Here are 19 crystals that contain phosphorus. The columns show effective hole mass and density. These are calculated values. The method is PBEsol+D3, and the program is SIESTA 5.4.2.

| crystal | structure | hole mass (mₑ) | density (g/cm³) |
|---|---|---|---|
| SiBPN4 | R3 | 1.10 | 2.5 |
| Al4AsP3 | P-43m | 0.31 | 2.7 |
| Al3AsP2 | Imm2 | 0.30 | 2.8 |
| Al6PN5 | Cm | 0.37 | 3.1 |
| GaAlP2 | Cm | 0.34 | 3.2 |
| Al2InP3 | P3m1 | 0.30 | 3.3 |
| Al4As3P | P-43m | 0.26 | 3.4 |
| Al2InAsP2 | I-4m2 | 0.24 | 3.7 |
| MgCdGe2P4 | I-4 | 0.25 | 3.8 |
| KAg2PS4 | I-42m | 0.43 | 4.1 |
| AlIn4AsP4 | Cm | 0.17 | 4.6 |
| InP | zinc blende | 0.13 | 4.8 |
| Al2In4SbAs3P2 | P1 | 0.14 | 4.9 |
| Ga6SbAs2P3 | Cm | 0.15 | 4.9 |
| AlIn4SbAsP3 | P1 | 0.13 | 4.9 |
| Ga6Sb2AsP3 | P1 | 0.11 | 5.0 |
| In3AsP2 | Imm2 | 0.07 | 5.1 |
| Ga5Sb4P | I-4 | 0.06 | 5.4 |
| BaSrCd4P4 | C2/m | 0.17 | 5.7 |

The effective hole mass and the density tend to move in opposite directions. A larger effective hole mass usually comes with a lower density. Not every pair fits. KAg2PS4 has the larger effective hole mass, 0.43 mₑ compared with 0.30 mₑ for Al3AsP2. Its density, 4.1 g/cm³, is higher than the 2.8 g/cm³ of Al3AsP2. Some crystals in this list exist only on paper. Whether the others can all be made is not shown by these calculations.